Here 9 films with (110) faces that contain nickel are set side by side by their mean nearest-neighbour distance and surface energy. Every value was computed with SevenNet-l3i5 using SevenNet.

| crystal | crystal structure | film | mean nearest-neighbour distance (Å) | surface energy (J/m²) |
|---|---|---|---|---|
| MgNi(110) | CsCl type | 12.8 Å | 2.595 | 1.028 |
| MnNiSb(110) | half-Heusler | 6.2 Å | 2.541 | 1.256 |
| CoNiMo2(110) | Pmmm | 4.3 Å | 2.511 | 1.720 |
| AlNi(110) | CsCl type | 10.0 Å | 2.473 | 1.497 |
| MnNi(110) | P4/mmm | 6.2 Å | 2.472 | 1.486 |
| TaNiSi(110) | half-Heusler | 9.9 Å | 2.410 | 1.859 |
| Fe2NiSi(110) | F-43m | 3.9 Å | 2.389 | 1.509 |
| CoNi(110) | P4/mmm | 3.4 Å | 2.348 | 2.054 |
| BeNi(110) | CsCl type | 9.1 Å | 2.231 | 2.194 |

In most cases, the crystals with the higher surface energy turn out to be the ones with the smaller mean nearest-neighbour distance. The trend does not always hold. CoNiMo2(110) has a higher surface energy than MnNi(110) (1.720 J/m² against 1.486 J/m²), yet its mean nearest-neighbour distance is larger: 2.511 Å compared with 2.472 Å. Of all the crystals listed, BeNi(110) has the highest surface energy, namely 2.194 J/m², and MgNi(110) the lowest, namely 1.028 J/m².